The table below lists the volume per atom, density and electronic permittivity of 6 crystals of space group P-4m2, all of which were calculated with PBEsol in VASP 6.6.1.

| crystal | volume per atom (Å³) | density (g/cm³) | electronic relative permittivity |
|---|---|---|---|
| Hf3TiO8 | 10.5 | 9.4 | 6.0 |
| LuNbO4 | 11.1 | 8.3 | 6.6 |
| HfSiO4 | 9.9 | 7.6 | 4.9 |
| TiGeO4 | 9.7 | 5.3 | 6.4 |
| YScN2 | 15.9 | 4.2 | 6.9 |
| AlInP2 | 22.7 | 3.7 | 9.5 |

Among these crystals, Hf3TiO8 has the highest density, at 9.4 g/cm³, while AlInP2 has the lowest, at 3.7 g/cm³. In most cases, the crystals whose density is higher are those whose electronic permittivity is lower. Against this trend, Hf3TiO8 combines a higher density than HfSiO4 (9.4 g/cm³ versus 7.6 g/cm³) with an electronic permittivity that is higher (6.0 versus 4.9).